# Crystals that contain platinum: Poisson's ratio, elastic constant C44 and longitudinal speed of sound

None of the values below were measured. The Poisson's ratio, elastic constant C44 and longitudinal speed of sound of these 11 crystals that contain platinum were calculated with MACE-MPA-0 in MACE.

| crystal | Poisson's ratio | C44 (GPa) | longitudinal speed of sound (km/s) |
|---|---|---|---|
| Co2Ni9Pt (P4/mmm) | 0.300 | 134 | 5.928 |
| MnFePt6 (P4/mmm) | 0.330 | 110 | 4.518 |
| Co2PtRh (R-3m) | 0.288 | 100 | 5.405 |
| NiPt3 (Cu3Au type) | 0.358 | 95 | 4.318 |
| LiFePt2 (P4/mmm) | 0.327 | 86 | 4.222 |
| LiPt (CsCl type) | 0.300 | 69 | 3.609 |
| MnFeNiPt (R3m) | 0.300 | 59 | 4.274 |
| AlCuPt (P3m1) | 0.352 | 55 | 4.387 |
| Zr4NiPt3Ge4 (R3m) | 0.343 | 54 | 5.060 |
| LuPtBi (half-Heusler) | 0.363 | 26 | 3.350 |
| Rb2PtH4 (I4/mmm) | 0.328 | 8 | 2.693 |

Where the longitudinal speed of sound is higher, the elastic constant C44 is mostly higher too. Zr4NiPt3Ge4 and LiFePt2 go against this tendency. Zr4NiPt3Ge4 has the higher longitudinal speed of sound (5.060 km/s against 4.222 km/s), yet its elastic constant C44 is lower than that of LiFePt2: 54 GPa compared with 86 GPa. A further case is AlCuPt set beside LiPt. Here the higher longitudinal speed of sound belongs to AlCuPt, 4.387 km/s against 3.609 km/s, yet AlCuPt comes out with an elastic constant C44 of 55 GPa, which is lower than the 69 GPa of LiPt. Looking at elastic constant C44 alone, Co2Ni9Pt leads with 134 GPa, and Rb2PtH4 trails with 8 GPa.